**Crystals that contain oxygen: minimum direct gaps**

Listed are 9 crystals that contain oxygen and their minimum direct gaps. The calculations used MN12-SX and were carried out in VASP. The structures come from an earlier relaxation with HSE06. The mean atomic mass is not a calculated result. It follows from the chemical formula.

| crystal | structure | minimum direct gap (eV) | mean atomic mass (u) |
|---|---|---|---|
| Bi2TeO2 | I4/mmm | 1.77 | 116 |
| LaAuO2 | Pnnm | 3.45 | 92 |
| BaSrO2 | P4/mmm | 3.38 | 64 |
| SrCdO2 | P4/mmm | 2.18 | 58 |
| WO3 | ReO3 type | 3.14 | 58 |
| SrCaO2 | P4/mmm | 4.91 | 40 |
| Sc3Ga3WO12 | R3 | 5.23 | 38 |
| SrMgO2 | P4/mmm | 4.04 | 36 |
| Sc3Al3WO12 | R3 | 5.34 | 31 |

Among these crystals, Sc3Al3WO12 has the largest minimum direct gap (5.34 eV) and Bi2TeO2 the smallest minimum direct gap (1.77 eV). Crystals with a larger minimum direct gap tend to have a lower mean atomic mass. LaAuO2 and SrCdO2 go against this. Although LaAuO2 has the larger minimum direct gap of the two (3.45 eV and 2.18 eV), its mean atomic mass of 92 u is higher than the 58 u of SrCdO2. Splitting the table helps here. The 3 crystals that contain tungsten have a mean minimum direct gap of 4.57 eV, the others one of 3.29 eV.